### Crystals of space group R3: computed maximum atomic spin moments

For 13 crystals of space group R3, the maximum atomic spin moments were obtained from PBEsol calculations carried out in VASP, and the results are compiled below. Structural relaxation was performed separately, using PBE, before the properties were computed. Mean atomic masses were obtained from the formulae rather than from the calculations.

```
crystal,mean atomic mass (u),max. spin moment of an atom (μB)
CoNi3O6,33.10,0.92
TiCo2SnO6,38.04,2.56
TaV2MoS6,57.11,1.36
TiFe2BiO6,46.45,3.61
Mn3CrGe4,63.42,2.05
Mn3FeGe4,63.90,2.09
ZnCuSn2O6,46.23,0.62
Y3TiO6,41.06,0.74
Co3RuSi3Ge,54.34,0.29
Sc2FeRuO6,34.28,3.61
TaV2MoSe6,85.26,1.59
ScFeBi2O6,61.48,3.94
TaV2MoO6,47.48,1.40
```

- The upper end of the maximum atomic spin moment range is occupied by ScFeBi2O6 (3.94 μB) and the lower end by Co3RuSi3Ge (0.29 μB).
- Within this table, the mean atomic mass shows no systematic dependence on the maximum atomic spin moment.
- The series TaV2MoO6 1.40 μB, TaV2MoS6 1.36 μB, TaV2MoSe6 1.59 μB shows no monotonic behaviour of the maximum atomic spin moment as one element is replaced by the next heavier member of its group.
- Averaged over the 4 crystals that contain iron, the maximum atomic spin moment amounts to 3.31 μB. The average over the rest of the table is 1.28 μB.